### Values of volume per atom, maximum zone-centre phonon frequency without LO shift and minimum optical phonon frequency for crystals of space group Pm that contain oxygen

This table lists the volume per atom, maximum zone-centre phonon frequency without LO shift and minimum optical phonon frequency of 10 crystals of space group Pm that contain oxygen, calculated with PET-OMAD-S in UPET 0.3.1.

\begin{tabular}{lrrr}
\hline
crystal & volume per atom (Å³) & max. phonon at Γ, no LO shift (cm⁻¹) & min. optical phonon at Γ (cm⁻¹) \\
\hline
Nb2BiSbO10 & 14.066 & 833.27 & -64.65 \\
WSnO5 & 13.641 & 873.11 & -104.91 \\
MoSnO5 & 13.537 & 857.29 & -231.68 \\
Nb2SbAsO10 & 13.190 & 945.72 & 24.47 \\
TaNbV2O10 & 12.882 & 985.99 & 11.33 \\
CrSnO5 & 12.282 & 956.50 & -351.04 \\
Li6WSiO8 & 10.521 & 912.66 & 117.77 \\
Li6MoSiO8 & 10.504 & 879.48 & 131.91 \\
Li6CrSiO8 & 10.223 & 916.88 & 145.46 \\
WSi2GeO8 & 9.018 & 884.29 & 147.01 \\
\hline
\end{tabular}

In most cases, the crystals with a higher minimum optical phonon frequency show a smaller volume per atom. Compare Nb2BiSbO10 with CrSnO5. Although the minimum optical phonon frequency of Nb2BiSbO10 is higher (-64.65 cm⁻¹ against -351.04 cm⁻¹), its volume per atom is larger, at 14.066 Å³ against 12.282 Å³. On average, the volume per atom is 10.067 Å³ for the 4 crystals that contain silicon and 13.266 Å³ for the rest. Among these, Nb2BiSbO10 has the largest volume per atom (14.066 Å³) and WSi2GeO8 has the smallest volume per atom (9.018 Å³). The series Li6CrSiO8 10.223 Å³, Li6MoSiO8 10.504 Å³, Li6WSiO8 10.521 Å³ swaps one element for the next one down its group, and each time the volume per atom goes up. Where you see a negative value in the phonon table, read it as an imaginary frequency. Any such mode tells us this form of the structure is not stable. Calculations like these don't show whether all of these crystals can actually be made, and some of them exist only on paper.